The maximum atomic spin moment and maximum gap near the Fermi level given here for 7 point defects in crystals that contain magnesium came from PBE+D3 calculations run in GPAW 26.7.0. The crystal structures had been relaxed with PBE before these calculations.

```
crystal     crystal structure                                                                defect  max. spin moment of an atom (μB)  max. gap near the Fermi level (eV)
MgF2                 P4_2/mnm  F vacancy, +1.5% biaxial strain in the (001) plane, cell of 23 atoms                              0.04                               4.746
MgGa2O4                spinel                                   Mg-on-Ga antisite, cell of 28 atoms                              0.07                               3.294
MgZnSiGeO6                 R3                                          Ge vacancy, cell of 39 atoms                              0.33                               2.822
MgZnGa4O8               F-43m                                   Zn-on-Ga antisite, cell of 28 atoms                              0.12                               2.102
MgZnO2                   P3m1                                            Ag-doped, cell of 36 atoms                              0.27                               1.270
MgZnCdO3                 P3m1                                          Zn vacancy, cell of 23 atoms                              0.24                               0.822
MgCd2Te2S               I-4m2                                   Te-on-Cd antisite, cell of 30 atoms                              0.48                               0.225
```

A larger maximum atomic spin moment tended to go with a smaller maximum gap near the Fermi level in this table. Not every pair followed it. The Ge vacancy in MgZnSiGeO6 had a larger maximum atomic spin moment than the Zn vacancy in MgZnCdO3 (0.33 μB against 0.24 μB), but a maximum gap near the Fermi level of 2.822 eV, which was larger than the 0.822 eV of the Zn vacancy in MgZnCdO3. The maximum gap near the Fermi level was largest for the F vacancy in MgF2 and smallest for the Te-on-Cd antisite in MgCd2Te2S, with values of 4.746 eV and 0.225 eV.